The table reports minimum optical phonon frequency and maximum zone-centre phonon frequency without LO shift for 8 crystals that contain palladium. These values were not measured but calculated, with PBEsol in GPAW. The mean atomic mass is not a result of the calculations but follows directly from the chemical formula.

| crystal | structure | min. optical phonon at Γ (cm⁻¹) | mean atomic mass (u) | max. phonon at Γ, no LO shift (cm⁻¹) |
|---|---|---|---|---|
| PdSeS | P2_1/c | 29 | 72.5 | 426 |
| LiPd2Bi | Heusler | 93 | 107.2 | 312 |
| PdS | P4_2/mmc | 110 | 69.2 | 410 |
| LiIn2Pd | Heusler | 125 | 85.8 | 322 |
| AgAuPd2 | Heusler | 126 | 129.4 | 184 |
| MgPdBi | half-Heusler | 134 | 113.2 | 203 |
| LiGa2Pd | Heusler | 146 | 63.2 | 365 |
| LiAl2Pd | Heusler | 197 | 41.8 | 436 |

The maximum zone-centre phonon frequency without LO shift is highest for LiAl2Pd (436 cm⁻¹) and lowest for AgAuPd2 (184 cm⁻¹). An inverse relation between mean atomic mass and maximum zone-centre phonon frequency without LO shift is seen: the crystals with a higher mean atomic mass mostly show a lower maximum zone-centre phonon frequency without LO shift. One deviation is seen for PdSeS compared with LiGa2Pd: the mean atomic mass is higher for PdSeS (72.5 u) than for LiGa2Pd (63.2 u), whereas the maximum zone-centre phonon frequency without LO shift of PdSeS (426 cm⁻¹) is higher than that of LiGa2Pd (365 cm⁻¹).